### Calculated change in volume per atom, density of states near the Fermi level and distance to the site's neighbours of point defects in crystals that contain indium

Each row gives the calculated change in volume per atom, density of states near the Fermi level and distance to the site's neighbours of one of 15 point defects in crystals that contain indium (PBEsol, VASP).

| crystal | crystal structure | defect | change in volume (%) | DOS within 0.4 eV of the Fermi level (states/eV per atom) | mean distance to neighbours (Å) |
|---|---|---|---|---|---|
| Ti3InC | Pm-3m | 25% Mg | 0.2 | 0.67 | 2.976 |
| InPd | R-3m | Sn-doped, cell of 32 atoms | 0.1 | 0.39 | 2.945 |
| In2Cu3Ag3 | Pmm2 | 12.5% Mg | -1.9 | 0.29 | 2.887 |
| InBP2 | P3m1 | Ge-doped, cell of 36 atoms | -1.1 | 0.20 | 2.329 |
| InSnO4 | I-4m2 | Ge-doped, cell of 30 atoms | -2.5 | 0.97 | 1.900 |
| CaIn2 | Cmcm | 25% Pb, +1% biaxial strain in the (10-10) plane | 4.9 | 0.41 | 3.328 |
| In3AsP2 | I4/mmm | Zn-doped, cell of 30 atoms | -1.2 | 0.48 | 2.651 |
| InAu2Sb | Pmmn | 25% Pb | 1.6 | 0.39 | 2.970 |
| InAu3 | Pmmn | 25% Cd | -0.6 | 0.31 | 2.927 |
| ScZr2InN4 | R3m | Ga-doped, cell of 32 atoms | -1.4 | 0.21 | 2.234 |
| GaInTe2 | R-3m | Ni-doped, cell of 28 atoms | -3.4 | 0.33 | 2.711 |
| InAu2Bi | P-6m2 | 12.5% Ag | -0.8 | 0.31 | 2.884 |
| Nb3In | Pm-3n | Sn-doped, cell of 32 atoms | 0.0 | 1.28 | 2.930 |
| Al3InC3 | P-6m2 | Sn-doped, cell of 28 atoms | -0.2 | 0.28 | 2.081 |
| Ga2InSb2As | P3m1 | Se-doped, cell of 24 atoms | 1.5 | 0.14 | 2.703 |

The change in volume per atom mostly rises with the distance to the site's neighbours: a larger distance to the site's neighbours tends to come with a larger change in volume per atom. In2Cu3Ag3 with 12.5% Mg goes against this: its distance to the site's neighbours is larger than that of Sn-doped Al3InC3 (2.887 Å against 2.081 Å), yet its change in volume per atom is smaller (-1.9 % against -0.2 %).

A further exception concerns InAu3 with 25% Cd and Se-doped Ga2InSb2As. Although the distance to the site's neighbours of InAu3 with 25% Cd is larger (2.927 Å against 2.703 Å), its change in volume per atom is smaller (-0.6 % against 1.5 %). Of all entries, CaIn2 with 25% Pb has the largest change in volume per atom, at 4.9 %, while Ni-doped GaInTe2 has the smallest, at -3.4 %.